# Results for lithium interstitials: maximum gap near the Fermi level and maximum shift of a host atom

I have now computed maximum gap near the Fermi level and maximum shift of a host atom for 12 lithium interstitials with PBEsol, running the unnamed code, and the results are collected in the following table.

| crystal | crystal structure | defect | max. gap near the Fermi level (eV) | max. shift of a host atom (Å) |
|---|---|---|---|---|
| SnC | P6_3mc | Li interstitial, cell of 49 atoms | 0.80 | 0.1 |
| Na2AlNiF7 | Imma | Li interstitial, cell of 45 atoms | 1.30 | 0.5 |
| GaCuSiSe4 | I-4 | Li interstitial, cell of 36 atoms | 1.37 | 0.2 |
| Si2Ge | Cm | Li interstitial, cell of 37 atoms | 0.40 | 0.1 |
| ScInN2 | R-3m | Li interstitial, +1.6% biaxial strain in the (0001) plane, cell of 29 atoms | 2.07 | 0.3 |
| Si | diamond | Li interstitial, cell of 55 atoms | 0.45 | 0.1 |
| Zr2HfGeO8 | Pm | Li interstitial, cell of 25 atoms | 3.53 | 0.3 |
| In2CdTe4 | I-4 | Li interstitial, cell of 36 atoms | 0.77 | 0.3 |
| ThO2 | Pnma | Li interstitial, cell of 25 atoms | 3.16 | 0.3 |
| PbSO3 | P2_1/m | Li interstitial, cell of 41 atoms | 3.24 | 0.4 |
| KBe2BO3F2 | R32 | Li interstitial, cell of 37 atoms | 5.94 | 0.7 |
| AlIn3P4 | P-43m | Li interstitial, cell of 33 atoms | 1.21 | 0.1 |

Broadly, a crystal with a larger maximum gap near the Fermi level also has a larger maximum shift of a host atom in these results. The trend fails for the Li interstitial in Zr2HfGeO8 and the Li interstitial in Na2AlNiF7. The Li interstitial in Zr2HfGeO8 leads in maximum gap near the Fermi level, 3.53 eV to 1.30 eV, and yet its maximum shift of a host atom of 0.3 Å is smaller than the 0.5 Å of the Li interstitial in Na2AlNiF7. For the 4 entries that contain oxygen, I get a mean maximum gap near the Fermi level of 3.97 eV. The other crystals give a mean of 1.05 eV.